For this exercise we take 15 crystals that contain nickel and tabulate their Poisson's ratio, Young's modulus, elastic constant C13 and bulk modulus. Every value was calculated with PET-OMat-S, using UPET.

\begin{tabular}{lrrrrr}
\hline
crystal & structure & Poisson's ratio & Young's modulus (GPa) & C13 (GPa) & bulk modulus (GPa) \\
\hline
Mn2FeNi & P4/mmm & 0.010 & 236 & 36.74 & 80.19 \\
Ni3Pb2 & R-3m & 0.329 & 96 & 59.66 & 93.65 \\
La2AlGaNi8 & P-6m2 & 0.314 & 140 & 81.63 & 124.91 \\
NiPdTeSe & P3m1 & 0.423 & 46 & 85.78 & 100.89 \\
NiCuSn & I4/mmm & 0.323 & 127 & 96.03 & 119.33 \\
Ti2NiCu & P4/nmm & 0.299 & 165 & 99.76 & 136.69 \\
Co2Ni3Si10 & R-3m & 0.353 & 132 & 109.95 & 150.07 \\
Ni6SiS2 & I4mm & 0.320 & 162 & 113.21 & 149.47 \\
NiPd & P3m1 & 0.334 & 177 & 114.85 & 177.47 \\
Ni6Pt & R-3m & 0.305 & 244 & 121.28 & 208.62 \\
Ni2CuMo & P-6m2 & 0.382 & 128 & 122.87 & 181.00 \\
NiRhRu & P3m1 & 0.275 & 322 & 125.27 & 239.03 \\
InNi9Sn2 & P-6m2 & 0.417 & 60 & 127.62 & 120.69 \\
MnCoNi3Pt3 & P-4m2 & 0.300 & 215 & 138.31 & 178.79 \\
FeCo4Ni4 & I4/mmm & 0.295 & 224 & 150.86 & 181.76 \\
\hline
\end{tabular}

Of all the crystals listed, NiPdTeSe has the highest Poisson's ratio (0.423) and Mn2FeNi the lowest (0.010). As a general tendency, where the Young's modulus is higher, the Poisson's ratio is lower. Compare NiPd with La2AlGaNi8. The Young's modulus of NiPd is higher (177 GPa against 140 GPa), while its Poisson's ratio is higher (0.334 against 0.314).